This table covers 12 crystals of two elements. Its columns show the volume per atom, elastic constant C13 and elastic constant C44. Each value is the result of a calculation with SevenNet-l3i5+D3(BJ), done in SevenNet.

| crystal | structure | volume per atom (Å³) | C13 (GPa) | C44 (GPa) |
|---|---|---|---|---|
| CdTe | wurtzite | 34.84 | 29.99 | 9.36 |
| HgI | I4/mmm | 35.14 | 14.78 | 6.17 |
| ZnO | wurtzite | 12.15 | 104.10 | 34.44 |
| InAs | wurtzite | 28.52 | 37.13 | 18.68 |
| HfO2 | P4_2/nmc | 11.03 | 60.90 | 24.16 |
| ZnS | wurtzite | 19.52 | 47.08 | 24.68 |
| Mg3Sb2 | P-3m1 | 25.49 | 31.51 | 16.68 |
| CdSe | wurtzite | 28.79 | 37.00 | 10.20 |
| CdS | wurtzite | 25.28 | 45.26 | 10.77 |
| SiC | wurtzite | 10.28 | 103.94 | 102.91 |
| HfSe2 | CdI2 type | 24.49 | 16.18 | 13.86 |
| CO2 | P4_2/mnm | 14.34 | 7.16 | 6.99 |

At the top for elastic constant C44 stands SiC, with 102.91 GPa. At the bottom stands HgI, with 6.17 GPa. The elastic constant C13 and the elastic constant C44 tend to rise together. Where the elastic constant C13 is higher, the elastic constant C44 is usually higher too. CdSe and HfSe2 go against the trend. The elastic constant C13 is 37.00 GPa for CdSe and 16.18 GPa for HfSe2. But the elastic constant C44 is 10.20 GPa for CdSe and 13.86 GPa for HfSe2, so it is lower for CdSe. The same happens with CdS and Mg3Sb2. Of the two, CdS has the higher elastic constant C13 (45.26 GPa against 31.51 GPa). Its elastic constant C44, though, is lower: 10.77 GPa against 16.68 GPa. The series CdS 10.77 GPa, CdSe 10.20 GPa, CdTe 9.36 GPa swaps one element for the next one down its group. The elastic constant C44 decreases at each step.